**Calculated minimum direct gap, effective electron mass and effective hole mass of crystals of three elements**

Scope: 10 crystals of three elements. Quantities: minimum direct gap, effective electron mass and effective hole mass. Method: r2SCAN+D3(BJ), run in VASP. Before these calculations, all structures had been relaxed with r2SCAN.

```
crystal,structure,minimum direct gap (eV),electron mass (mₑ),hole mass (mₑ)
LuBO3,R-3c,6.084,0.470,1.33
Al2AsP,R3m,2.620,0.318,0.31
RbBSe3,P2_1/c,1.999,1.033,1.20
Zn5PbTe6,P3m1,1.404,0.675,0.35
Ga5As4P,R3m,1.131,0.072,0.15
Cd5Te4Se,I-4,1.093,0.089,0.21
HgSiO3,R32,0.975,0.199,1.15
In6AsP5,C222,0.865,0.062,0.14
Al5Sb3As2,R3m,0.819,0.132,0.23
In3As2P,Pmm2,0.351,0.027,0.08
```

The minimum direct gap ranges from 0.351 eV for In3As2P to 6.084 eV for LuBO3. The effective electron mass and the minimum direct gap tend to rise together. Where the effective electron mass is larger, the minimum direct gap is mostly larger. Compare RbBSe3 and LuBO3. The effective electron mass is 1.033 mₑ for RbBSe3 and 0.470 mₑ for LuBO3, and the minimum direct gap is 1.999 eV for RbBSe3 and 6.084 eV for LuBO3. The crystal with the larger effective electron mass thus has the smaller minimum direct gap, against the tendency.